### Overview of transverse speed of sound and bulk modulus for crystals of four elements

For 19 crystals of four elements, the table lists transverse speed of sound and bulk modulus. These are calculated values, obtained with r2SCAN in VASP 6.6.1. The mean atomic mass isn't a calculated result, of course: it follows directly from the formula.

\begin{tabular}{lrrrr}
\hline
crystal & structure & mean atomic mass (u) & transverse speed of sound (km/s) & bulk modulus (GPa) \\
\hline
Al4Co2RhRu & I4/mmm & 53.7 & 4.3 & 208 \\
Nb2Co2SiGe & P-4m2 & 67.4 & 3.9 & 203 \\
LaNbSi2O8 & I-4m2 & 34.7 & 3.8 & 188 \\
Y2ScGaN4 & P2/m & 43.6 & 4.2 & 180 \\
Ba2HfTiO6 & Fm-3m & 59.7 & 3.9 & 178 \\
Mg2BiSb3O12 & Cmm2 & 45.3 & 3.9 & 177 \\
Ba2BiAsO6 & Fm-3m & 65.5 & 3.1 & 143 \\
Ba2InSbO6 & P4/mmm & 60.7 & 3.5 & 139 \\
LaYSi2O7 & C2 & 36.0 & 3.3 & 131 \\
Ba2YBiO6 & Fm-3m & 66.9 & 3.3 & 128 \\
Be6BiAsP2 & Fmm2 & 40.0 & 3.7 & 83 \\
LuBi2ClO4 & P4/mmm & 86.5 & 2.3 & 82 \\
InCdPS & R3m & 72.6 & 2.3 & 65 \\
Sn4TeSe2S & Pmmm & 99.1 & 2.0 & 53 \\
In2Ag2TeSe3 & C2 & 101.2 & 1.6 & 48 \\
AlGaAg2Te4 & I-4 & 102.9 & 1.8 & 47 \\
In2AgAsTe2 & I-4m2 & 111.3 & 1.7 & 46 \\
MgHg2Te2S & P3m1 & 118.8 & 1.5 & 43 \\
Cs2InAgBr6 & Fm-3m & 96.8 & 1.5 & 26 \\
\hline
\end{tabular}

Compare Be6BiAsP2 and LuBi2ClO4: nearly equal in bulk modulus (83 GPa, 82 GPa), yet clearly apart in transverse speed of sound (3.7 km/s, 2.3 km/s). The table suggests that the transverse speed of sound tends to be higher in crystals whose bulk modulus is higher, at least as a rule. The trend breaks down for Ba2BiAsO6 and Be6BiAsP2. Although Ba2BiAsO6 has the higher bulk modulus of the two (143 GPa and 83 GPa), its transverse speed of sound is lower than that of Be6BiAsP2 (3.1 km/s and 3.7 km/s). The 5 crystals that contain tellurium have a mean transverse speed of sound of 1.7 km/s, compared with 3.4 km/s for the rest.